The table lists the distance to the site's neighbours and density of states near the Fermi level of 14 point defects in crystals that contain aluminium, calculated with r2SCAN in the unnamed plane-wave code.

| crystal | crystal structure | defect | mean distance to neighbours (Å) | DOS within 0.4 eV of the Fermi level (states/eV per atom) |
|---|---|---|---|---|
| NbAlRu2 | Heusler | Ga-doped, cell of 32 atoms | 2.68 | 0.07 |
| V2AlC | P6_3/mmc | B-doped, cell of 32 atoms | 2.05 | 0.52 |
| ThAl4C4 | I4/m | Zn-doped, cell of 27 atoms | 2.13 | 0.25 |
| Al13Os4 | C2/m | 7.69% Sn | 2.91 | 0.17 |
| CrAl10W | P312 | Ge-doped, cell of 36 atoms | 2.79 | 0.24 |
| Ti3VAl2C2 | P3m1 | Mn-doped, cell of 32 atoms | 2.10 | 0.41 |
| Y2Al3SiSn | Cm | Sb-doped, cell of 28 atoms | 2.98 | 0.27 |
| TiAl3 | I4/mmm | 25% V | 2.76 | 0.38 |
| AlCuPt2 | P4/mmm | 25% Si | 2.69 | 0.22 |
| Ti3Al2Mo3C4 | P3m1 | 25% Sn | 2.98 | 0.44 |
| MnAl2FeRh4 | P4/mmm | Mg-doped, cell of 32 atoms | 2.62 | 0.20 |
| Al7Si | P4/mmm | Hg-doped, cell of 64 atoms | 2.87 | 0.38 |
| Al2NiPt | I4/mmm | Ga-doped, cell of 32 atoms | 2.79 | 0.34 |
| AlRu | CsCl type | Ta-doped, cell of 32 atoms | 2.75 | 0.57 |

Knowing the density of states near the Fermi level of a crystal in this set says little about its distance to the site's neighbours.